Here are 10 crystals that contain antimony with their formation energy, mean nearest-neighbour distance and density. None of these numbers were measured. They come from r2SCAN calculations run in VASP. The mean atomic mass is simply worked out from the chemical formula, not from the calculations.

| crystal | structure | formation energy (eV/atom) | mean atomic mass (u) | mean nearest-neighbour distance (Å) | density (g/cm³) |
|---|---|---|---|---|---|
| K6NbSbSe8 | R3 | −1.1796 | 67.6 | 2.77 | 3.4 |
| AlGa3Sb2As2 | Pmm2 | −0.3327 | 78.7 | 2.54 | 5.1 |
| Zn2Sn2SbAsP2 | P1 | −0.2032 | 78.4 | 2.46 | 5.1 |
| Ca2Mg4Bi3Sb | P3m1 | −0.7468 | 92.6 | 2.98 | 5.2 |
| Ge3Sb2Te3SeS2 | Cm | −0.0874 | 89.8 | 2.59 | 5.2 |
| NbSbTe4 | Imma | −0.2765 | 120.8 | 2.84 | 6.1 |
| Ga6Bi5Sb | Pmm2 | −0.0513 | 132.1 | 2.72 | 7.0 |
| SrPd2SbAs | I4mm | −0.8242 | 99.4 | 2.75 | 7.6 |
| Co2Pd2BiSbAs2 | Pmm2 | −0.1149 | 101.4 | 2.52 | 9.6 |
| TiOsSb | P31m | −0.2648 | 120.0 | 2.55 | 10.9 |

At the top for density stands TiOsSb, with 10.9 g/cm³. At the bottom stands K6NbSbSe8, with 3.4 g/cm³. The mean atomic mass and the density tend to rise together. Where the mean atomic mass is higher, the density is usually higher too. The tendency does not hold for NbSbTe4 and SrPd2SbAs. With 120.8 u against 99.4 u, NbSbTe4 has the higher mean atomic mass, but with 6.1 g/cm³ against 7.6 g/cm³, its density is lower. The volume per atom of NbSbTe4 is 33.055 Å³. For SrPd2SbAs it is 21.845 Å³. This is why NbSbTe4 ends up less dense than SrPd2SbAs, even though its atoms weigh more. NbSbTe4 and TiOsSb nearly match in mean atomic mass (120.8 u and 120.0 u). Their density values, 6.1 g/cm³ and 10.9 g/cm³, are far apart.